### Crystals that contain barium: band gaps

The numbers below are calculated, not measured: band gaps for 15 crystals that contain barium, obtained with r2SCAN in VASP 6.6.1. The crystal structures were relaxed beforehand with PBE, not with the method used for these values. Unlike the other columns, the mean atomic mass is simply worked out from the formula.

| crystal | structure | mean atomic mass (u) | band gap (eV) |
|---|---|---|---|
| BaTe | rock salt | 132 | 2.0 |
| Ba3BiP | P6_3/mmc | 130 | 0.3 |
| BaGa4Au3 | P4/mmm | 126 | 0.0 |
| KBa4Sb3O | I4/mcm | 108 | 1.3 |
| Ba3Zr2Te3S4 | I4mm | 92 | 0.0 |
| Ba3CaAs2O | P4/mmm | 88 | 0.0 |
| Ba3ZrHf2O9 | Cmmm | 67 | 3.9 |
| BaSrDySbO6 | F-43m | 61 | 0.0 |
| Ba2HfTiO6 | P4mm | 60 | 2.8 |
| Ba2HfTiO6 | Amm2 | 60 | 3.2 |
| Ba2NbSnO6 | P4/mmm | 58 | 0.0 |
| Ba2ScNbO6 | Fm-3m | 51 | 3.1 |
| BaAl2Si2 | Pnma | 49 | 0.0 |
| BaCoCO2 | P4/mmm | 48 | 0.0 |
| BaCaYNbO6 | F-43m | 46 | 3.4 |

If you take the 3 entries that contain hafnium, their band gap averages 3.3 eV. For the others the average is 0.8 eV. Band gap and mean atomic mass don't seem to be connected in any obvious way here.